Mean nearest-neighbour distance and electron affinity calculated for films with (11-20) faces that contain selenium

The values in the table were obtained from PBEsol calculations in the unnamed code and cover the mean nearest-neighbour distance and electron affinity of 12 films with (11-20) faces that contain selenium.

| crystal | crystal structure | film | mean nearest-neighbour distance (Å) | electron affinity (eV) |
|---|---|---|---|---|
| Mg4TeSe3(11-20) | R3m | 10.8 Å | 2.557 | 3.5 |
| Zn2BeTeSe2(11-20) | P3m1 | 6.0 Å | 2.315 | 3.9 |
| InCuSe2(11-20) | R3m | 8.2 Å | 2.416 | 4.5 |
| ZnCdSe2(11-20) | P3m1 | 12.4 Å | 2.463 | 4.3 |
| Zn2Hg3Te4Se(11-20) | R3m | 4.4 Å | 2.589 | 3.6 |
| ZnHgTeSe(11-20) | R3m | 4.3 Å | 2.478 | 3.8 |
| Hg2SeS(11-20) | P3m1 | 4.2 Å | 2.478 | 4.1 |
| Cd5TeSeS3(11-20) | R3m | 8.5 Å | 2.524 | 4.3 |
| Hg2TeSe(11-20) | P3m1 | 8.9 Å | 2.647 | 4.5 |
| Zn3Hg2SeS4(11-20) | – | 8 Å, Se at the surface | 2.350 | 4.3 |
| ZnSe(11-20) | R3m | 10.0 Å | 2.396 | 3.8 |
| MgZnSe2(11-20) | R3m | 8.2 Å | 2.432 | 3.7 |

The values did not reveal any clear link between the electron affinity and the mean nearest-neighbour distance.